For each of 12 films with (100) faces that contain oxygen, the workflow calculated the surface energy and mean nearest-neighbour distance with PET-OMAD-S, using UPET 0.3.1. The results are collected in the following table.

```
crystal,crystal structure,film,surface energy (J/m²),mean nearest-neighbour distance (Å)
TiWO5(100),Pmn2_1,7.6 Å,0.52,1.78
VO2(100),P4_2/mnm,6.9 Å,0.74,1.81
TiGeO4(100),Cmmm,16.2 Å,0.70,1.87
TaNbO5(100),Pmn2_1,5.8 Å,0.73,1.88
HfTiO4(100),Pmma,3.9 Å,0.78,1.90
GaInO3(100),C2/m,19.1 Å,0.48,1.91
NbWO4(100),I-4m2,6.0 Å,1.43,1.94
SrTiO3(100),I4/mcm,5.5 Å,0.96,1.95
ZrHfO4(100),Pmmn,3.6 Å,0.99,1.98
LiLaTiO4(100),P4/nmm,5.6 Å,0.78,1.99
ZrO2(100),P4_2/nmc,10.8 Å,1.19,2.03
Sr2ZrTiO6(100),I4/m,11.2 Å,1.07,2.04
```

Looking at the surface energy column, NbWO4(100) stands at the top with 1.43 J/m², whereas GaInO3(100), at 0.48 J/m², has the lowest surface energy of the table. In general, a larger mean nearest-neighbour distance goes along with a higher surface energy in these crystals, with some exceptions. Not every pair fits the tendency. The mean nearest-neighbour distance of GaInO3(100) (1.91 Å) is larger than that of VO2(100) (1.81 Å), but the surface energy of GaInO3(100), 0.48 J/m², is lower than the 0.74 J/m² found for VO2(100). Although the mean nearest-neighbour distance of NbWO4(100) (1.94 Å) is close to that of SrTiO3(100) (1.95 Å), their surface energy differs clearly, at 1.43 J/m² against 0.96 J/m². A mean surface energy of 1.08 J/m² is found for the 3 crystals that contain zirconium, and one of 0.79 J/m² for the remaining crystals.